# Table of effective electron mass and band gap across crystals with the cubic perovskite structure

For 6 crystals with the cubic perovskite structure we calculated the effective electron mass and band gap with WC, using FLEUR. The results are collected in the table below. Structural relaxation was done separately, with PBE, ahead of the calculations reported here. Band gaps from WC usually come out below the measured ones.

| crystal | electron mass (mₑ) | band gap (eV) |
|---|---|---|
| TiGeO3 | 0.28 | 1.9 |
| SrHfO3 | 0.47 | 3.7 |
| CaTiO3 | 0.53 | 1.8 |
| LaAlO3 | 0.56 | 3.4 |
| SrTiO3 | 0.58 | 1.8 |
| BaTiO3 | 0.60 | 1.7 |

The largest band gap in the table belongs to SrHfO3, and the smallest band gap belongs to BaTiO3. The table shows an inverse tendency between band gap and effective electron mass. A larger band gap mostly comes with a smaller effective electron mass. When SrHfO3 and TiGeO3 are compared, the tendency is reversed: SrHfO3 has the larger band gap, 3.7 eV against 1.9 eV, yet its effective electron mass is larger, 0.47 mₑ against 0.28 mₑ.